## Crystals that contain tin, calculated Debye temperature and shear modulus

Given below: Debye temperature and shear modulus of 18 crystals that contain tin. All values were calculated with PBEsol, using the unnamed code.

```
crystal,structure,elastic Debye temperature (K),shear modulus (GPa)
CdAg2SnTe3S,Cc,163.5,13.7
Ba2SnAs2,Cmc2_1,190.6,18.8
Si4SnC,P1,519.1,63.4
GeSn2Te4,C2/m,159.5,14.3
W3SnO8,Immm,458.5,92.5
MoSnO4,I4_1md,543.8,90.3
SiSn2N4,P2_1/m,401.0,44.8
Ni3Cu3Sn2,P-6m2,347.5,57.6
Si3SnO8,P2,862.8,151.2
Sn3N4,P6_3/m,303.8,31.4
Si7Sn,Pm,482.4,50.1
SnSe2,Pbca,87.5,3.4
CoNiSn2,P4/mmm,206.3,22.2
SnPb3S4,Pm-3m,239.7,32.1
VSnO4,P-42_1m,617.7,100.7
Sn6Te5Se,C2/m,224.8,29.4
ScAuSn,half-Heusler,277.8,49.8
GeSn2Pb2,Imm2,153.9,15.7
```

Shear modulus: maximum 151.2 GPa (Si3SnO8), minimum 3.4 GPa (SnSe2). Shear modulus and Debye temperature mostly rise together: a higher shear modulus usually means a higher Debye temperature. This does not hold for W3SnO8 and Si4SnC. The shear modulus of W3SnO8, 92.5 GPa, exceeds the 63.4 GPa of Si4SnC, but the Debye temperature of W3SnO8 is lower: 458.5 K against 519.1 K. Mean shear modulus: 108.7 GPa for the 4 crystals that contain oxygen, 31.9 GPa for the rest.